Runs with HSE06@PBE in GPAW give the ionisation energy, band gap and electron affinity of 11 films with (110) faces shown below. All structures were relaxed with PBE before these calculations.

| crystal | crystal structure | film | ionisation energy (eV) | band gap (eV) | electron affinity (eV) |
|---|---|---|---|---|---|
| Cs2HgO2(110) | I4/mmm | 9.6 Å | 4.890 | 3.56 | 1.33 |
| LiI(110) | – | 11 Å, I at the surface | 6.413 | 4.47 | 1.94 |
| MgSiN2(110) | I-42d | 6.5 Å | 6.146 | 3.57 | 2.58 |
| TaAlO4(110) | C2/m | 3.6 Å | 8.566 | 5.98 | 2.58 |
| SiC(110) | zinc blende | 7.8 Å, H-capped | 5.712 | 3.04 | 2.67 |
| MgTe(110) | zinc blende | 9.2 Å | 6.335 | 3.30 | 3.03 |
| LiZnN(110) | half-Heusler | 5.2 Å | 5.038 | 1.54 | 3.50 |
| NbNO(110) | I4_1md | 5.6 Å | 7.168 | 3.33 | 3.84 |
| SiS2(110) | I-42d | 8.0 Å | 7.524 | 3.47 | 4.06 |
| GaN(110) | zinc blende | 8.0 Å | 6.608 | 2.55 | 4.06 |
| AlAs(110) | zinc blende | 18.2 Å | 5.728 | 1.62 | 4.11 |

A larger electron affinity mostly comes with a smaller band gap. Not every pair follows the rule. The electron affinity of SiS2(110) is larger than that of SiC(110), 4.06 eV against 2.67 eV, yet its band gap, 3.47 eV, is larger than that of SiC(110), 3.04 eV. The largest electron affinity belongs to AlAs(110) (4.11 eV), the smallest to Cs2HgO2(110) (1.33 eV).